Table of density, band gap, effective electron mass and volume per atom for crystals that contain silicon

This page collects 8 crystals that contain silicon together with their density, band gap, effective electron mass and volume per atom, which we calculated with PBEsol+D3 using SIESTA 5.4.2.

```
crystal,structure,density (g/cm³),band gap (eV),electron mass (mₑ),volume per atom (Å³)
Si2GeO6,C222,2.86,4.5,1.681,14.488
SiC,zinc blende,3.20,1.2,0.290,10.416
Si4GeSnN8,Pm,4.21,2.7,0.470,11.703
Si2SnN4,P2_1/m,4.41,2.2,0.414,12.416
ZnSiN2,Pna2_1,4.93,3.6,0.324,10.228
SiGe3Sn2N8,Pm,5.28,1.2,0.232,13.385
SiPbCS,R3m,5.36,0.5,0.261,21.630
SiSnC2,R3m,5.40,0.8,0.301,13.143
```

The effective electron mass ranges from 0.232 mₑ for SiGe3Sn2N8 up to 1.681 mₑ for Si2GeO6. As a rule of thumb for this table, a larger effective electron mass goes along with a larger band gap, though not in every case. The tendency does not hold for SiSnC2 and SiGe3Sn2N8. Although the effective electron mass of SiSnC2 is larger (0.301 mₑ against 0.232 mₑ), its band gap is smaller than that of SiGe3Sn2N8 (0.8 eV against 1.2 eV). Averaged over the 3 crystals that contain germanium, the effective electron mass is 0.794 mₑ, compared with 0.318 mₑ for the rest.